# Crystals of three elements: density, mean nearest-neighbour distance and minimum direct gap

Table 1 lists the density, mean nearest-neighbour distance and minimum direct gap of 9 crystals of three elements, calculated at the r2SCAN level with VASP. Mean atomic masses were taken from the formulas and are not results of the calculations.

```
crystal,structure,density (g/cm³),mean nearest-neighbour distance (Å),mean atomic mass (u),minimum direct gap (eV)
In2SeS2,Imm2,4.46,2.52,75,0.745
Pb6Te5Se,P2/m,7.99,3.21,163,0.879
YCuS2,P-4m2,3.88,2.43,54,1.942
MgSiN2,R3m,3.09,1.78,20,2.121
Ba2TeS,R-3m,4.72,3.32,109,2.286
Sr6HfO8,Fm-3m,5.30,2.34,55,4.097
Ti2SnO6,C2,3.23,1.82,34,4.181
BeSiN2,P3m1,3.21,1.72,16,4.537
Ca2MgO3,P-3m1,3.43,2.29,25,5.112
```

A larger mean nearest-neighbour distance is, for most entries, accompanied by a higher mean atomic mass. Exceptions do occur. YCuS2 has a larger mean nearest-neighbour distance than Sr6HfO8 (2.43 Å against 2.34 Å), yet its mean atomic mass is lower (54 u against 55 u).